## Films that contain germanium: work function and density of states near the Fermi level

For 10 films that contain germanium, the table gives the work function and density of states near the Fermi level as calculated in SIESTA 5.4.2 at the WC level. These calculations start from structures relaxed with PBEsol.

| crystal | crystal structure | film | work function (eV) | DOS within 0.2 eV of the Fermi level (states/eV per atom) |
|---|---|---|---|---|
| BaGe5(110) | Imma | 6.3 Å | 3.811 | 0.25 |
| Ta3Ga2Si3Ge(001) | – | 13 Å, Ga at the surface | 3.927 | 0.44 |
| Nb3W3Si8Ge4(001) | – | 12 Å, Ge at the surface | 4.212 | 0.48 |
| Ti2Si3Ge(100) | C2 | 8.4 Å | 4.091 | 0.49 |
| SrPd2Ge2(100) | I4/mmm | 6.5 Å | 3.387 | 0.49 |
| ScTaGe4(110) | F222 | 8.8 Å | 4.045 | 0.55 |
| NiGe(100) | Pnma | 8.0 Å | 4.562 | 0.58 |
| TaWGe4(100) | Cmmm | 9.4 Å | 4.167 | 0.62 |
| Ta3Si5Ge(001) | – | 13 Å, Si at the surface | 4.168 | 0.63 |
| Mn3Ge(111) | Cu3Au type | 4.1 Å | 4.655 | 0.94 |

The density of states near the Fermi level and the work function tend to rise together: a higher density of states near the Fermi level usually comes with a larger work function. ScTaGe4(110) and Nb3W3Si8Ge4(001) run counter to this tendency. The density of states near the Fermi level of ScTaGe4(110) (0.55 states/eV per atom) exceeds that of Nb3W3Si8Ge4(001) (0.48 states/eV per atom), whereas the work function of ScTaGe4(110) (4.045 eV) is smaller than that of Nb3W3Si8Ge4(001) (4.212 eV). The density of states near the Fermi level ranges from 0.25 states/eV per atom for BaGe5(110) to 0.94 states/eV per atom for Mn3Ge(111).